Formation energy, effective electron mass and effective hole mass across crystals of space group P1

This table covers 14 crystals of space group P1. Their formation energy, effective electron mass and effective hole mass were calculated in the unnamed plane-wave code at the PBEsol level.

| crystal | formation energy (eV/atom) | electron mass (mₑ) | hole mass (mₑ) |
|---|---|---|---|
| MgZnCd6Hg2Se10 | -0.5626 | 0.04 | 0.11 |
| Al2Ga3InAs4P2 | -0.3506 | 0.08 | 0.17 |
| AlGa4InAs3P3 | -0.3365 | 0.08 | 0.14 |
| Zn4Cd8Te4Se3S5 | -0.5316 | 0.09 | 0.24 |
| AlInCu2SeS3 | -0.6289 | 0.12 | 0.39 |
| ZnBe2Cd3Se6 | -0.6269 | 0.12 | 0.27 |
| Zn10TeSe3S6 | -0.7224 | 0.13 | 0.32 |
| In2Se2S | -0.5163 | 0.14 | 0.36 |
| Al3Ga2In3As2P6 | -0.3586 | 0.15 | 0.27 |
| AlInSO2 | -1.7439 | 0.25 | 1.42 |
| Cs4GeSnI7Cl5 | -1.2560 | 0.39 | 0.79 |
| ScInSiGeO7 | -2.4553 | 0.43 | 2.01 |
| TaVMoO8 | -2.3500 | 0.70 | 1.79 |
| Zr2HfSi3N8 | -1.2140 | 1.05 | 1.52 |

Broadly, a larger effective hole mass goes with a lower formation energy in this set. Despite an effective hole mass of 0.27 mₑ, larger than the 0.11 mₑ of MgZnCd6Hg2Se10, Al3Ga2In3As2P6 has a formation energy of -0.3586 eV/atom, which is higher than the -0.5626 eV/atom of MgZnCd6Hg2Se10.